## Films with (001) faces: work function and mean nearest-neighbour distance

This brief covers 13 films with (001) faces. Their work function and mean nearest-neighbour distance were calculated with PBEsol, run in the unnamed plane-wave code.

| crystal | crystal structure | film | work function (eV) | mean nearest-neighbour distance (Å) |
|---|---|---|---|---|
| LaSb(001) | rock salt | 13.1 Å | 3.86 | 3.1877 |
| YTa(001) | – | 10 Å, Ta at the surface | 4.24 | 3.0849 |
| YbZnTe2(001) | – | 12 Å, Zn at the surface | 5.28 | 2.9334 |
| AlAu2(001) | I4/mmm | 17.4 Å | 4.96 | 2.7173 |
| Th3Hf2Ge10(001) | – | 10 Å, Hf at the surface | 4.25 | 2.6975 |
| TaW6(001) | C2/m | 14.0 Å | 4.16 | 2.6713 |
| Ni3Sn4(001) | C2/m | 15.0 Å | 4.38 | 2.5469 |
| Cu3Pd(001) | – | 14 Å, Pd at the surface | 5.26 | 2.5157 |
| Cu4Pt(001) | Immm | 6.5 Å | 4.56 | 2.4902 |
| Co4Ru(001) | C2/m | 15.8 Å | 4.40 | 2.4253 |
| TiNi2Si3(001) | – | 8 Å, Ti at the surface | 3.83 | 2.2807 |
| LaC2(001) | – | 13 Å, C at the surface | 4.11 | 1.7092 |
| PaC2(001) | I4/mmm | 6.1 Å | 4.32 | 1.6571 |

YbZnTe2(001) has the largest work function (5.28 eV), while TiNi2Si3(001) has the smallest work function (3.83 eV). No clear link between the mean nearest-neighbour distance and the work function appears in these data. A similar mean nearest-neighbour distance does not mean a similar work function. For Ni3Sn4(001) and Cu3Pd(001) the mean nearest-neighbour distance is 2.5469 Å and 2.5157 Å, but the work function is 4.38 eV and 5.26 eV.